Maximum shift of a host atom, defect formation energy, maximum gap near the Fermi level and outward shift of the neighbours of point defects in crystals that contain germanium: calculated values

Using VASP 6.6.1 with r2SCAN, I calculated the maximum shift of a host atom, defect formation energy, maximum gap near the Fermi level and outward shift of the neighbours of 10 point defects in crystals that contain germanium, and these are the values.

```
crystal	crystal structure	defect	max. shift of a host atom (Å)	defect formation energy (eV)	max. gap near the Fermi level (eV)	mean outward shift of neighbours (Å)
Si3Ge	P3m1	Si-on-Ge antisite, cell of 36 atoms	0.0	-0.08	0.602	0.0
SiGe	C2/m	Ge-on-Si antisite (site 3 of 3), cell of 36 atoms	0.0	0.02	0.677	0.0
Si7Ge	Cm	Ge-on-Si antisite (site 7 of 7), cell of 32 atoms	0.0	-0.15	0.531	0.0
Si3Ge3N8	P-6	Si-on-Ge antisite, cell of 28 atoms	0.1	-2.61	3.839	-0.1
Si4Ge5Sn	Imm2	Sn-on-Ge antisite (site 2 of 5), cell of 30 atoms	0.1	0.36	0.501	0.1
SiGe2SnO8	P2	Ge vacancy (site 2 of 2), cell of 23 atoms	0.2	11.32	1.824	0.1
SiGeO4	P2_1/c	Ge vacancy, cell of 35 atoms	0.2	11.86	3.275	0.1
Ge3SnSe3S	R3m	Se vacancy (site 2 of 3), cell of 31 atoms	0.3	2.39	0.382	-0.1
Ti3GeO8	Cm	O vacancy (site 4 of 8), cell of 35 atoms	0.5	4.59	1.692	0.1
Si2GeSnO8	C2	O vacancy (site 3 of 4), cell of 23 atoms	0.6	4.21	3.931	-0.3
```

Split by whether they contain oxygen, the crystals give mean maximum shifts of a host atom of 0.4 Å (the 4 that do) and 0.1 Å (the rest). In general, where the maximum shift of a host atom is larger, the defect formation energy tends to be higher too. One exception is the O vacancy in Si2GeSnO8: its maximum shift of a host atom is larger than that of the Ge vacancy in SiGeO4 (0.6 Å against 0.2 Å), yet its defect formation energy is lower (4.21 eV against 11.86 eV).

All defects are neutral. Their energies are for atoms exchanged with the pure elements.